Volume per atom and density of crystals of space group P4/mmm

This table lists the volume per atom and density of 11 crystals of space group P4/mmm. All values were calculated with revPBE in the unnamed code.

| crystal | volume per atom (Å³) | density (g/cm³) |
|---|---|---|
| Ba2ZrSnO6 | 15.112 | 6.380 |
| Ba2ZrPbO6 | 15.989 | 6.949 |
| CrMoC2 | 9.845 | 7.251 |
| NbCrC2 | 10.444 | 6.714 |
| KLaHf2S6 | 24.971 | 4.837 |
| WMoSe6 | 30.712 | 5.093 |
| WMoS6 | 26.037 | 3.764 |
| NiRu | 12.569 | 10.553 |
| BaZr2PbO6 | 15.145 | 6.830 |
| WMoO6 | 14.116 | 5.526 |
| K4Cd2CS2 | 29.689 | 2.842 |

Of the crystals listed, WMoSe6 has the largest volume per atom (30.712 Å³) and CrMoC2 the smallest (9.845 Å³). As a rule, the density is lower where the volume per atom is larger. This is a tendency, not a strict law. Ba2ZrPbO6 and WMoO6 go against this tendency. Ba2ZrPbO6 has the larger volume per atom of the two (15.989 Å³ against 14.116 Å³), yet its density (6.949 g/cm³) is higher than that of WMoO6 (5.526 g/cm³). For Ba2ZrPbO6 the volume per atom is larger than for WMoO6, but the atoms are heavier on average (67 u against 47 u). That is why Ba2ZrPbO6 ends up the denser one.